**Elemental crystals and their Debye temperature, elastic constant C12 and mean nearest-neighbour distance**

Calculations with PET-OMat-S, run in UPET, provide the Debye temperature, elastic constant C12 and mean nearest-neighbour distance of the 14 elemental crystals listed below.

```
crystal  structure  elastic Debye temperature (K)  C12 (GPa)  mean nearest-neighbour distance (Å)
Ca             fcc                          219.9       14.3                                3.903
Y              hcp                          209.7       21.0                                3.537
Sc             hcp                          325.2       35.6                                3.209
Mg        P6_3/mmc                          357.7       20.0                                3.177
Ti             fcc                          352.7       70.1                                2.899
Sn         diamond                          180.6       26.4                                2.881
Ti             hcp                          457.5       45.8                                2.879
Ir             hcp                          322.4      223.7                                2.732
Rh           Fd-3m                          341.4      174.6                                2.662
Ni             fcc                          483.2      168.2                                2.478
Ni             hcp                          442.1      153.9                                2.476
Si         diamond                          615.8       56.3                                2.367
Si            Ia-3                          560.9       46.1                                2.342
C          diamond                         2159.9      136.3                                1.548
```

- The Debye temperature is highest for C, with 2159.9 K, and lowest for Sn, with 180.6 K.
- A higher Debye temperature is usually accompanied by a smaller mean nearest-neighbour distance in this table.
- Not every pair follows the trend. Mg, whose Debye temperature is higher than that of Ir (357.7 K versus 322.4 K), has a mean nearest-neighbour distance of 3.177 Å, which is larger than the 2.732 Å found for Ir.